**Crystals that contain barium: calculated lattice thermal conductivity at 300 K, linear thermal expansion coefficient at 300 K and elastic constant C12**

We calculated the lattice thermal conductivity at 300 K, linear thermal expansion coefficient at 300 K and elastic constant C12 of 16 crystals that contain barium with PBEsol in VASP, and the table collects the results.

```
crystal    structure  lattice thermal conductivity at 300 K (W/(m K))  linear thermal expansion at 300 K (×10⁻⁶/K)  C12 (GPa)
BaS        rock salt                                             7.22                                           13      17.56
Ba2CuClO2       R-3m                                             3.22                                           12      41.92
BaSiF6          R-3m                                             3.04                                           19      42.38
Ba2TiSnO6      Fm-3m                                             7.33                                            9      99.71
BaMg2P2        P-3m1                                             5.90                                           12      31.03
BaS3         P-42_1m                                             1.88                                           20      36.70
BaSe3        P-42_1m                                             1.12                                           21      34.24
Ba2ZnTeO6      Fm-3m                                             3.87                                           13     108.13
BaCl2       fluorite                                             3.12                                           22      22.14
Ba2PCl          R-3m                                             1.93                                           20      19.86
Ba2ZnWO6       Fm-3m                                             3.96                                           11     116.12
Ba2ZnMoO6      Fm-3m                                             3.78                                           11     113.59
BaLiAs         P-6m2                                             3.31                                           17      22.47
BaSb2O6        P-31m                                             7.52                                            5      99.26
BaSe       rock salt                                             8.17                                           14      13.78
BaMg2Bi2       P-3m1                                             5.40                                           14      21.05
```

BaSe has the highest lattice thermal conductivity at 300 K in the table, 8.17 W/(m K), and BaSe3 the lowest, 1.12 W/(m K). Crystals with a larger linear thermal expansion coefficient at 300 K mostly have a lower lattice thermal conductivity at 300 K. The tendency does not hold for BaSe and Ba2ZnWO6. Although BaSe has the larger linear thermal expansion coefficient at 300 K, 14 ×10⁻⁶/K compared with 11 ×10⁻⁶/K, its lattice thermal conductivity at 300 K of 8.17 W/(m K) is higher than the 3.96 W/(m K) of Ba2ZnWO6. Of the crystals listed, 3 contain chlorine. Their mean lattice thermal conductivity at 300 K is 2.76 W/(m K), compared with 4.81 W/(m K) for the others.